The table lists the mean nearest-neighbour distance, surface energy and work function of 9 films with (110) faces, calculated with PBEsol in VASP 6.6.1.

\begin{tabular}{lrrrrr}
\hline
crystal & crystal structure & film & mean nearest-neighbour distance (Å) & surface energy (J/m²) & work function (eV) \\
\hline
HfN(110) & rock salt & 8.0 Å & 2.154 & 3.08 & 3.7 \\
ScN(110) & rock salt & 7.9 Å & 2.147 & 3.04 & 3.2 \\
ZrN(110) & rock salt & 4.8 Å & 2.210 & 2.99 & 3.2 \\
V(110) & bcc & 4.2 Å & 2.379 & 2.71 & 4.8 \\
FeNi(110) & P4/mmm & 3.5 Å & 2.392 & 2.68 & 4.7 \\
GaFe3(110) & Fm-3m & 6.0 Å & 2.429 & 2.27 & 4.8 \\
Co3Pd2(110) & I4/mmm & 3.7 Å & 2.355 & 2.22 & 4.9 \\
CeS(110) & rock salt & 11.9 Å & 2.762 & 1.42 & 2.4 \\
CaHfZnIr(110) & F-43m & 4.7 Å & 2.661 & 0.83 & 3.0 \\
\hline
\end{tabular}

In the table, the highest surface energy belongs to HfN(110) (3.08 J/m²) and the lowest surface energy to CaHfZnIr(110) (0.83 J/m²). A larger mean nearest-neighbour distance mostly goes with a lower surface energy. A counterexample is FeNi(110), whose mean nearest-neighbour distance of 2.392 Å is larger than the 2.355 Å of Co3Pd2(110), while its surface energy, 2.68 J/m², is higher than the 2.22 J/m² found for Co3Pd2(110). For the 3 crystals that contain nitrogen, the surface energy averages 3.04 J/m². The remaining crystals average 2.02 J/m².